Computed distance to the site's neighbours and change in volume per atom for point defects in crystals that contain niobium

Here I report calculated distance to the site's neighbours and change in volume per atom for 11 point defects in crystals that contain niobium. All values come from PBEsol calculations carried out in VASP 6.6.1.

```
crystal     crystal structure                                             defect  mean distance to neighbours (Å)  change in volume (%)
NbP2O7                   Pa-3                          V-doped, cell of 40 atoms                           2.0001                  −1.9
NbWC                     P3m1                         Mo-doped, cell of 27 atoms                           2.1148                   0.0
Y2Nb2SeSN4              P-6m2                                              25% C                           2.1295                   1.7
TiNbCN                 P4/mmm                          W-doped, cell of 32 atoms                           2.1494                  −0.5
Zr3Hf2NbN6               P2/m                          C-doped, cell of 24 atoms                           2.2388                   0.6
Ta2NbC3                 P-3m1                          N-doped, cell of 24 atoms                           2.2591                  −0.3
Hf2Ta2NbC5               R-3m                                              20% B                           2.2737                   1.7
NbCo2                    R-3m  6.25% Ni, +0.5% biaxial strain in the (111) plane                           2.3635                   0.1
NbC                 rock salt                          P-doped, cell of 32 atoms                           2.4177                   2.9
NaLiNb2O6                  R3                         Pb-doped, cell of 40 atoms                           2.5418                   4.3
Ba2NbFeO6              P4/mmm                                           8.33% Cl                           2.6079                  11.0
```

A larger distance to the site's neighbours mostly goes along with a larger change in volume per atom in this set. An exception: N-doped Ta2NbC3 has a larger distance to the site's neighbours than Y2Nb2SeSN4 with 25% C (2.2591 Å against 2.1295 Å), yet its change in volume per atom of −0.3 % is smaller than the 1.7 % of Y2Nb2SeSN4 with 25% C. W-doped TiNbCN is a further exception: its distance to the site's neighbours is larger than that of Mo-doped NbWC (2.1494 Å against 2.1148 Å), yet its change in volume per atom is smaller than that of Mo-doped NbWC (−0.5 % against 0.0 %). The distance to the site's neighbours ranges from 2.0001 Å for V-doped NbP2O7 to 2.6079 Å for Ba2NbFeO6 with 8.33% Cl.